# Maximum gap near the Fermi level and maximum atomic spin moment of point defects in crystals that contain oxygen

For 6 point defects in crystals that contain oxygen, the table gives the maximum gap near the Fermi level and maximum atomic spin moment that MS-PBEl calculations in VASP yield. A relaxation with r2SCAN precedes these calculations and supplies the structures.

| crystal | crystal structure | defect | max. gap near the Fermi level (eV) | max. spin moment of an atom (μB) |
|---|---|---|---|---|
| BeO | P4_2/mnm | H-doped, cell of 64 atoms | 5.2 | 0.2 |
| Sn2O3 | – | Bi-doped, sheet, cell of 30 atoms | 2.3 | 0.2 |
| KNbO3 | Amm2 | N-doped, cell of 40 atoms | 0.9 | 0.5 |
| SrMoO4 | I4_1/a | Ti-doped, cell of 24 atoms | 2.9 | 0.6 |
| Ca2VO3 | C2/m | Ca vacancy, cell of 47 atoms | 1.5 | 2.5 |
| BiFeO3 | R3c | Te-doped, cell of 40 atoms | 0.7 | 3.9 |

Crystals with a larger maximum atomic spin moment mostly have a smaller maximum gap near the Fermi level. The tendency does not hold for Ti-doped SrMoO4 and Bi-doped Sn2O3. Although Ti-doped SrMoO4 has a larger maximum atomic spin moment (0.6 μB against 0.2 μB), its maximum gap near the Fermi level is larger than that of Bi-doped Sn2O3 (2.9 eV against 2.3 eV).